Below are calculated density of states near the Fermi level, work function and net spin moment per atom for 10 films that contain ruthenium. Method: PBEsol, program: Quantum ESPRESSO 7.5.

| crystal | crystal structure | film | DOS within 0.2 eV of the Fermi level (states/eV per atom) | work function (eV) | net moment per atom (μB) |
|---|---|---|---|---|---|
| CoRuSi2(001) | P2_1 | 4.6 Å | 0.740 | 4.666 | 0.006 |
| Pt3Ru2Sn4(111) | – | 11 Å, Ru at the surface | 0.914 | 5.137 | 0.187 |
| NiCu3Ru(110) | I4mm | 7.1 Å | 1.097 | 4.864 | 0.225 |
| CuRu3(111) | Cu3Au type | 8.6 Å | 1.625 | 5.167 | 0.267 |
| Fe2Ni2Ru(110) | – | 8 Å, Ru at the surface | 1.094 | 4.801 | 1.466 |
| FeRu(0001) | – | 8 Å, Fe at the surface | 1.407 | 4.584 | 1.177 |
| TiRuO4(010) | Cmmm | 6.6 Å | 0.684 | 5.598 | 0.183 |
| CoCuRu(001) | – | 11 Å, Ru at the surface | 1.044 | 5.346 | 0.047 |
| Fe3RuSi4(001) | – | 9 Å, Ru at the surface | 0.926 | 4.537 | 0.150 |
| Fe2Ni3Ru(110) | P4/mmm | 5.3 Å | 1.080 | 4.790 | 1.259 |

Crystals with a larger net spin moment per atom mostly have a higher density of states near the Fermi level as well, though not in every case. This does not hold for Fe2Ni2Ru(110) and CuRu3(111), though: the net spin moment per atom of Fe2Ni2Ru(110) is larger (1.466 μB compared with 0.267 μB), yet its density of states near the Fermi level is lower than that of CuRu3(111) (1.094 states/eV per atom compared with 1.625 states/eV per atom). The net spin moment per atom runs from 0.006 μB for CoRuSi2(001) up to 1.466 μB for Fe2Ni2Ru(110). The 4 crystals that contain iron have a mean net spin moment per atom of 1.013 μB, the others one of 0.152 μB.